Band gaps on the k-point mesh of crystals of space group P-31c that contain oxygen

We calculated band gaps on the k-point mesh for 9 crystals of space group P-31c that contain oxygen with r2SCAN, using VASP, and put the results in the table below. For the structures, we started from ones relaxed with PBE+U. Zero stands for any gap under 0.1 eV. Just to be clear, the mean atomic mass comes from the formula, not from the calculations.

```
crystal    mean atomic mass (u)  gap on the k-point mesh (eV)
LuVTeO6                   49.95                          0.97
YFeTeO6                   40.93                          1.58
VTl5HgO6                 105.34                          0.00
LaCrSeO6                  40.65                          1.74
NdCoSeO6                  42.02                          2.19
K2Co2B2O7                 25.36                          0.43
K2V2B2O7                  24.13                          1.69
Na5MnSbO6                 29.82                          0.00
NdCrSO6                   36.03                          2.60
```

If you try to line up mean atomic mass against band gap on the k-point mesh here, no pattern really shows up.